Crystals that contain vanadium compared by Poisson's ratio and Young's modulus

Quantum ESPRESSO calculations with PBE give the Poisson's ratio and Young's modulus of the 13 crystals that contain vanadium listed here.

| crystal | Poisson's ratio | Young's modulus (GPa) |
|---|---|---|
| VCu3Se3S (R3m) | 0.2456 | 55.2 |
| VCu3SeS3 (R3m) | 0.2488 | 61.1 |
| NbV (CsCl type) | 0.4395 | 62.6 |
| NbVO5 (Pmn2_1) | 0.3199 | 105.0 |
| BiVO4 (Cmmm) | 0.3260 | 157.5 |
| VZn3 (Cu3Au type) | 0.2635 | 170.2 |
| ScV2BrN2 (P-6m2) | 0.3039 | 173.2 |
| VPd3 (Cu3Au type) | 0.2985 | 220.1 |
| V4Co4Si3Sn (P-43m) | 0.2822 | 235.1 |
| VH2 (fluorite) | 0.2743 | 238.1 |
| Ta2VOs (Heusler) | 0.3252 | 259.9 |
| VCoSi (half-Heusler) | 0.2679 | 267.4 |
| VB (rock salt) | 0.2454 | 355.8 |

No clear trend links the Young's modulus to the Poisson's ratio for these crystals. Extremes of Poisson's ratio: NbV at 0.4395 and VB at 0.2454.